# Density of states near the Fermi level and volume per atom calculated for crystals that contain tantalum

The following table gathers 12 crystals that contain tantalum. For each of them, the density of states near the Fermi level and volume per atom were obtained by calculation with PBEsol in Quantum ESPRESSO.

```
crystal     structure  DOS within 0.2 eV of the Fermi level (states/eV per atom)  volume per atom (Å³)
Ta2C            P-31m                                                        0.4                13.576
LiTaF3       P6_3/mmc                                                        0.9                17.086
TaW2           I4/mmm                                                        0.4                16.199
ZrTiTa2Si4       Pmmm                                                        0.5                15.599
Ta3W3N4          P4mm                                                        0.3                11.466
Ta5AlSiC3         R3m                                                        0.3                13.200
HfTa2NbC4      I4/mmm                                                        0.3                11.229
TaCu2Ir        P4/mmm                                                        0.9                13.677
Ta2WMo2          I4mm                                                        0.5                16.146
TaW            P2_1/m                                                        0.7                16.477
Ta2Rh          I4/mcm                                                        0.7                16.696
Ta2NbC3        I4/mmm                                                        0.3                10.959
```

The density of states near the Fermi level tends to follow the volume per atom. Crystals whose volume per atom is larger mostly show a higher density of states near the Fermi level, though not in every case. TaW2 is an exception: its volume per atom is larger than that of TaCu2Ir (16.199 Å³ against 13.677 Å³), yet its density of states near the Fermi level is lower, 0.4 states/eV per atom against 0.9 states/eV per atom. Taking the 4 crystals that contain carbon on their own, we find a mean volume per atom of 12.241 Å³. For the remaining crystals the mean is 15.418 Å³.